In this example, MACE and MACE-MPA-0 were used to calculate the shear modulus and longitudinal speed of sound for 13 crystals that contain oxygen, and the results are collected in the table below.

| crystal | structure | shear modulus (GPa) | longitudinal speed of sound (km/s) |
|---|---|---|---|
| TiSiSn2O8 | Cmm2 | 111.78 | 7.859 |
| La4Hf3TiO14 | R-3m | 86.80 | 6.315 |
| YNbSiGeO8 | I-4m2 | 74.08 | 7.823 |
| Sr2FeRuO6 | Fm-3m | 72.12 | 6.769 |
| TaAlO4 | I4_1/amd | 71.01 | 6.943 |
| MnAlIn2O6 | P-3m1 | 67.40 | 6.704 |
| MnSnO3 | R3c | 66.79 | 6.606 |
| LuNbO4 | P2/c | 61.40 | 5.498 |
| Ca2PbO4 | Pbam | 51.56 | 5.499 |
| K2TaVO6 | Amm2 | 48.29 | 5.403 |
| Hf2TiSnO8 | P2 | 46.65 | 5.839 |
| Sc2GaInO6 | Cm | 46.46 | 6.229 |
| YBiTeO2 | I4mm | 30.88 | 3.970 |

One trend stands out: when the longitudinal speed of sound is higher, the shear modulus is in most cases higher too. Not every pair follows it. Compare TaAlO4 and La4Hf3TiO14: the longitudinal speed of sound of TaAlO4 is 6.943 km/s, that of La4Hf3TiO14 is 6.315 km/s, but for the shear modulus we find 71.01 GPa for TaAlO4 and 86.80 GPa for La4Hf3TiO14, so the shear modulus of TaAlO4 is lower. A quick scan shows that the longitudinal speed of sound ranges from 3.970 km/s for YBiTeO2 up to 7.859 km/s for TiSiSn2O8.

These results do not tell us which of the crystals can be made. Some of them have only ever existed on paper.